# Volume per atom and density of crystals that contain oxygen

Below you'll find the volume per atom and density of 19 crystals that contain oxygen. Everything was calculated in VASP at the r2SCAN level.

```
crystal             volume per atom (Å³)  density (g/cm³)
Si3SnO8 (C2)                      15.122             3.03
Sr2SnO4 (Cmce)                    14.946             5.68
Ba2LuTaO6 (P4/mmm)                14.872             8.11
LaInO3 (Pnma)                     14.104             7.10
La3Y3Ta2O14 (Pm)                  14.033             6.83
ScTaSn2O6 (Amm2)                  13.904             6.68
Ba2ZnOsO6 (Fm-3m)                 13.313             7.81
Sc2CdSnO6 (P-6m2)                 13.302             5.21
YScO3 (R-3)                       13.102             4.61
RbTa2O5 (Cmmm)                    12.728             8.60
ScNbO4 (Cmmm)                     11.915             4.69
MgCdS2O8 (Amm2)                   11.752             3.87
Ca2GaOsO6 (Fm-3m)                 11.617             6.23
ZrSnO4 (Pmmn)                     11.414             6.64
HfSn3O8 (P-4m2)                   11.226             8.17
SiPbO4 (I4_1md)                   10.918             7.59
Mg2ZnCdO4 (R-3m)                  10.340             5.83
V2MnRuO6 (R3)                     10.144             5.79
HfSi2SnO8 (Imm2)                  10.051             6.63
```

The largest volume per atom in the table belongs to Si3SnO8, at 15.122 Å³, and the smallest to HfSi2SnO8, at 10.051 Å³. Sorting by density doesn't put volume per atom in any recognisable order here.

To get a density, divide the average atomic mass (in u) by the volume per atom (in Å³). The factor 1.6605 turns the result into g/cm³. The density of Ba2LuTaO6 is 8.11 g/cm³, that of HfSn3O8 is 8.17 g/cm³, so hardly any difference. Their volume per atom, though, is 14.872 Å³ versus 11.226 Å³.

Not all of these crystals are known to be makeable. Some exist only on paper, and calculations like these don't settle the question.